### Effective electron masses of crystals of two elements

For 10 crystals of two elements I calculated effective electron masses with GLLB-SC. The runs were done in GPAW, and the results are in the table. Before these calculations, all crystal structures were relaxed with PBE. Mean atomic mass comes from the formula alone, not from the calculations.

| crystal | mean atomic mass (u) | electron mass (mₑ) |
|---|---|---|
| AgI (rock salt) | 117 | 0.265 |
| BaO (rock salt) | 77 | 0.539 |
| In2O3 (C2/m) | 56 | 0.217 |
| Rb2S3 (Cmc2_1) | 53 | 0.742 |
| Ga2O3 (C2/m) | 37 | 0.279 |
| MgS (rock salt) | 28 | 0.389 |
| CaO (rock salt) | 28 | 0.643 |
| LiCl (NiAs type) | 21 | 0.504 |
| Al2O3 (C2/m) | 20 | 0.422 |
| Si3N4 (P6_3/m) | 20 | 0.411 |

- The effective electron mass of Rb2S3 is the largest in the set (0.742 mₑ), and that of In2O3 is the smallest (0.217 mₑ).
- Effective electron mass and mean atomic mass show no clear relation in this table.
- Effective electron mass decreases steadily down the group: Al2O3 0.422 mₑ, Ga2O3 0.279 mₑ, In2O3 0.217 mₑ.